**Crystals of space group I-42m, with band gap, elastic constant C13, Young's modulus and Debye temperature**

We calculated the band gap, elastic constant C13, Young's modulus and Debye temperature of 7 crystals of space group I-42m with r2SCAN, using the unnamed plane-wave code. The table collects the results.

| crystal | band gap (eV) | C13 (GPa) | Young's modulus (GPa) | elastic Debye temperature (K) |
|---|---|---|---|---|
| Ag2HgSiTe4 | 0.21 | 38.9 | 39 | 161 |
| ZnCu2GeTe4 | 0.00 | 43.1 | 67 | 232 |
| Li2HgSiTe4 | 1.16 | 21.8 | 32 | 165 |
| Cu2HgSiSe4 | 0.23 | 56.0 | 68 | 241 |
| Na3BiO4 | 2.06 | 42.0 | 38 | 237 |
| Ga2HgTe4 | 0.78 | 20.7 | 42 | 169 |
| Ca2AlAgTe4 | 2.02 | 30.7 | 12 | 102 |

Crystals with a higher Young's modulus mostly have a smaller band gap. Ag2HgSiTe4 and Cu2HgSiSe4 are one counterexample. The Young's modulus of Cu2HgSiSe4 (68 GPa) is higher than that of Ag2HgSiTe4 (39 GPa), but the band gap of Cu2HgSiSe4 (0.23 eV) is larger than that of Ag2HgSiTe4 (0.21 eV). The band gap ranges from 0.00 eV for ZnCu2GeTe4 up to 2.06 eV for Na3BiO4.